Below are ionisation energy, electron affinity and band gap for 12 films that contain lithium. All values come from SCAN calculations run in VASP 6.6.1. All structures were taken from an earlier relaxation with PBEsol.

| crystal | crystal structure | film | ionisation energy (eV) | electron affinity (eV) | band gap (eV) |
|---|---|---|---|---|---|
| RbNaLi2O2(100) | Pmn2_1 | 3.4 Å | 2.949 | 1.1 | 1.884 |
| Li3Bi(0001) | P6_3/mmc | 16.9 Å | 3.067 | 2.2 | 0.830 |
| Li3Mg4AgN4(101) | – | 12 Å, Ag at the surface | 3.176 | 2.9 | 0.281 |
| LiMgN(101) | – | 12 Å, Li at the surface | 3.328 | 1.8 | 1.557 |
| RbLiSe(100) | P4/nmm | 11.4 Å | 4.140 | 1.5 | 2.607 |
| LiBeAs(100) | P4/nmm | 14.9 Å | 4.332 | 2.8 | 1.549 |
| NaLiSb2Se4(010) | Cm | 8.6 Å | 5.018 | 4.6 | 0.437 |
| LiBiTeSe(100) | Pmn2_1 | 4.5 Å | 5.041 | 3.7 | 1.380 |
| LiInAsCl(11-20) | R3m | 6.3 Å | 5.250 | 3.9 | 1.304 |
| LiAlBr4(100) | Cmmm | 16.8 Å | 6.378 | 5.2 | 1.187 |
| LiIO3(10-10) | P6_3 | 14.0 Å | 6.783 | 2.8 | 3.954 |
| LiBr(001) | rock salt | 10.8 Å | 6.944 | 1.1 | 5.818 |

Crystals with larger electron affinities mostly have smaller band gaps. Compare LiBiTeSe(100) and Li3Bi(0001). With 3.7 eV, the electron affinity of LiBiTeSe(100) is larger than the 2.2 eV of Li3Bi(0001), yet its band gap, 1.380 eV, is larger than 0.830 eV.